Lattice parameter a, net spin moment per atom and density of crystals with the spinel structure that contain oxygen

Below are lattice parameter a, net spin moment per atom and density of 14 crystals with the spinel structure that contain oxygen. None of the values is measured. They were computed in VASP 6.6.1 with PBEsol. Unlike the other columns, the mean atomic mass is taken from the formula.

| crystal | mean atomic mass (u) | a (Å) | net moment per atom (μB) | density (g/cm³) |
|---|---|---|---|---|
| V2MnO4 | 31.5 | 8.41 | 1.214 | 4.933 |
| Cr2CdO4 | 40.1 | 8.59 | 0.857 | 5.879 |
| Co2GeO4 | 36.4 | 8.24 | 0.857 | 6.041 |
| MgCr2O4 | 27.5 | 8.33 | 0.857 | 4.420 |
| LiCr2O4 | 25.0 | 8.17 | 0.714 | 4.264 |
| LiMn2O4 | 25.8 | 8.05 | 0.714 | 4.598 |
| Ga2FeO4 | 37.0 | 8.38 | 0.575 | 5.845 |
| Cr2NiO4 | 32.4 | 8.22 | 0.571 | 5.428 |
| LiV2O4 | 24.7 | 8.16 | 0.366 | 4.232 |
| Co2NiO4 | 34.4 | 7.97 | 0.286 | 6.314 |
| CdNi2O4 | 42.0 | 8.45 | 0.283 | 6.468 |
| CuRh2O4 | 47.6 | 8.47 | 0.104 | 7.284 |
| Ni2CuO4 | 35.0 | 8.08 | 0.103 | 6.166 |
| MnRh2O4 | 46.4 | 8.54 | 0.000 | 6.925 |

The largest lattice parameter a belongs to Cr2CdO4, at 8.59 Å. The smallest belongs to Co2NiO4, at 7.97 Å. The trend is positive. A larger lattice parameter a usually comes with a higher mean atomic mass. MgCr2O4 and Ni2CuO4 form an exception. MgCr2O4 has a larger lattice parameter a (8.33 Å against 8.08 Å). Its mean atomic mass is lower all the same (27.5 u against 35.0 u). Another departure involves LiCr2O4 and Co2NiO4. With 8.17 Å, LiCr2O4 exceeds the 7.97 Å of Co2NiO4 in lattice parameter a. The mean atomic mass of LiCr2O4 still does not follow. At 25.0 u, it is lower than the 34.4 u of Co2NiO4. Of the crystals listed, 3 contain lithium. On average, their lattice parameter a is 8.13 Å. For the others it is 8.33 Å.